**Calculated values for films that contain oxygen, mean nearest-neighbour distance and surface energy**

Using rigid-ion Morse in LAMMPS 22 Jul 2025, we computed the mean nearest-neighbour distance and surface energy of 7 films that contain oxygen. The table summarizes what came out.

```
crystal        crystal structure    film  mean nearest-neighbour distance (Å)  surface energy (J/m²)
SnO2(001)                   Pbcn   5.3 Å                                1.979                    1.9
Zn2SiO4(010)                Pbam   4.7 Å                                1.826                    1.7
SiGeO4(010)                 Cmmm   6.1 Å                                1.744                    1.7
SnSiO4(010)             P2_12_12   9.8 Å                                1.759                    1.6
TiO2(001)                   Pbcn   4.9 Å                                1.827                    1.6
Sc2Si2O7(110)               C2/m  10.1 Å                                1.691                    1.2
Cu2O(111)                  Pn-3m  12.1 Å                                1.842                    0.7
```

The mean nearest-neighbour distance spans a range from 1.691 Å for Sc2Si2O7(110) up to 1.979 Å for SnO2(001). No clear trend links surface energy to mean nearest-neighbour distance in this set of crystals.